**Crystals of space group P422 that contain oxygen: band gap and lattice parameter c**

Here are 6 crystals of space group P422 that contain oxygen with their band gap and lattice parameter c. These values come from PBE calculations run in VASP.

| crystal | band gap (eV) | c (Å) |
|---|---|---|
| ZrHfNb2O8 | 0.0 | 5.08 |
| ZrHfTi2O8 | 2.9 | 4.90 |
| HfTi2GeO8 | 0.5 | 4.87 |
| ZrHfGe2O8 | 3.6 | 4.74 |
| ZrHfSi2O8 | 3.4 | 4.54 |
| HfTi2MoO8 | 0.0 | 4.90 |

On the whole, lattice parameter c and band gap move in opposite directions here. Where the lattice parameter c is larger, the band gap is usually smaller. For ZrHfTi2O8 and HfTi2GeO8, the lattice parameter c is 4.90 Å and 4.87 Å, and the band gap is 2.9 eV and 0.5 eV. Here the crystal with the larger lattice parameter c has the larger band gap, against the tendency.

Whether every one of these crystals can be made is a separate question that these calculations do not answer. Some exist only on paper.